Using r2SCAN+rVV10 in VASP, we calculated the minimum direct gaps of 12 crystals of space group P2/m that contain sulfur, and the results are listed below. The geometries come from an earlier relaxation with PBE+D3(BJ). Unlike the other columns, the mean atomic mass comes straight from the formula rather than from the calculations.

| crystal | minimum direct gap (eV) | mean atomic mass (u) |
|---|---|---|
| ZrHf2TiS8 | 0.541 | 62.7 |
| ZrPtS4 | 1.030 | 69.1 |
| In4Se3S3 | 0.527 | 79.2 |
| HfSeS | 0.970 | 96.5 |
| Al4Se3S3 | 0.924 | 44.1 |
| Hf2PtSnS8 | 1.008 | 77.3 |
| HfPtS4 | 1.128 | 83.6 |
| ZrHf2SnS8 | 0.937 | 68.6 |
| TiPtSe2S2 | 0.412 | 77.5 |
| Mo2SeS3 | 1.419 | 61.2 |
| ZrHfS4 | 1.194 | 66.3 |
| HfSn3S8 | 1.089 | 65.9 |

There is no obvious link between minimum direct gap and mean atomic mass among these crystals. The minimum direct gap of Al4Se3S3 is 0.924 eV, almost the same as the 0.937 eV of ZrHf2SnS8. Their mean atomic mass values are clearly apart, though, at 44.1 u and 68.6 u.

These calculations do not tell us whether all of these crystals can actually be made, and some of them exist only on paper.